## Crystals of space group P6/mmm and their computed density of states at the Fermi level and formation energy

I calculated the density of states at the Fermi level and formation energy of 6 crystals of space group P6/mmm with PBEsol, using GPAW 26.7.0, and put the results in the table below. The mean atomic mass column comes straight from the chemical formula, not from the calculations.

```
crystal  DOS at the Fermi level (states/eV per atom)  formation energy (eV/atom)  mean atomic mass (u)
YMg2                                            0.71                       -0.08                 45.84
YAg5                                            0.50                       -0.13                104.71
LaAg5                                           0.51                       -0.16                113.04
LiGa2                                           0.34                       -0.23                 48.80
BaAu5                                           0.47                       -0.29                187.03
YGe2                                            0.46                       -0.57                 78.06
```

Of all the entries, YMg2 comes out with the highest formation energy (-0.08 eV/atom), while the lowest formation energy belongs to YGe2 (-0.57 eV/atom). As a rough trend, the entries with a higher formation energy also have a higher density of states at the Fermi level. One case that doesn't fit is YAg5 compared with LaAg5. The formation energy of YAg5 is -0.13 eV/atom and that of LaAg5 is -0.16 eV/atom, but the density of states at the Fermi level of YAg5 (0.50 states/eV per atom) is lower than the 0.51 states/eV per atom of LaAg5.